# Distance to the site's neighbours and maximum gap near the Fermi level of point defects in crystals that contain silver

For 8 point defects in crystals that contain silver, the distance to the site's neighbours and maximum gap near the Fermi level given here were calculated with LDA, using VASP.

| crystal | crystal structure | defect | mean distance to neighbours (Å) | max. gap near the Fermi level (eV) |
|---|---|---|---|---|
| AgI | rock salt | Ca-doped, cell of 32 atoms | 3.04 | 0.228 |
| LiAgCl2 | I4_1/amd | K-doped, cell of 32 atoms | 2.80 | 1.478 |
| Hf2AgIrSn2 | R3m | V-doped, cell of 24 atoms | 2.66 | 0.266 |
| Ag3SbS3 | R3c | Ti-doped, cell of 28 atoms | 2.28 | 0.494 |
| AgAuF4 | I4/mcm | Zn-doped, cell of 24 atoms | 2.16 | 0.512 |
| InAgO2 | R-3m | Ga-doped, cell of 28 atoms | 2.00 | 0.404 |
| Ag2SiTeO6 | R3 | Ge-doped, cell of 40 atoms | 1.90 | 0.501 |
| Ag2O | Pn-3m | H-doped, cell of 24 atoms | 1.86 | 0.449 |

The distance to the site's neighbours is largest for Ca-doped AgI and smallest for H-doped Ag2O, with values of 3.04 Å and 1.86 Å. No clear connection between the distance to the site's neighbours and the maximum gap near the Fermi level can be seen among these crystals. Among the 3 crystals that contain oxygen, the distance to the site's neighbours averages 1.92 Å, while the others average 2.59 Å.